## The Poisson's ratio and bulk modulus of crystals that contain strontium

Below are calculated Poisson's ratio and bulk modulus for 14 crystals that contain strontium. The calculations used PBE and ran in GPAW. One column needs no calculation. The mean atomic mass comes straight from the formula.

| crystal | Poisson's ratio | bulk modulus (GPa) | mean atomic mass (u) |
|---|---|---|---|
| SrPb3Te4 (Pm-3m) | 0.2628 | 37 | 152.45 |
| SrHg (CsCl type) | 0.2688 | 28 | 144.11 |
| BaSr3S4 (Pm-3m) | 0.2374 | 47 | 66.05 |
| SrHfO3 (cubic perovskite) | 0.2483 | 163 | 62.82 |
| Sr2AsH (P4/mmm) | 0.2175 | 36 | 62.79 |
| BaSrCl4 (P4/mmm) | 0.3319 | 32 | 61.12 |
| SrS (rock salt) | 0.2293 | 49 | 59.84 |
| CsSrF3 (cubic perovskite) | 0.2860 | 39 | 55.50 |
| Sr3CaS4 (Pm-3m) | 0.2284 | 51 | 53.90 |
| Sr2HfTiO6 (Fm-3m) | 0.2526 | 166 | 49.76 |
| SrMoO3 (cubic perovskite) | 0.3028 | 182 | 46.31 |
| SrZrO3 (cubic perovskite) | 0.2526 | 154 | 45.37 |
| K5SrCaP3 (I-4m2) | 0.2477 | 21 | 41.61 |
| SrTiO3 (cubic perovskite) | 0.2374 | 171 | 36.70 |

Knowing the Poisson's ratio of a crystal in this table tells you little about its mean atomic mass. On average, the Poisson's ratio is 0.2317 for the 3 crystals that contain sulfur, and 0.2644 for the others.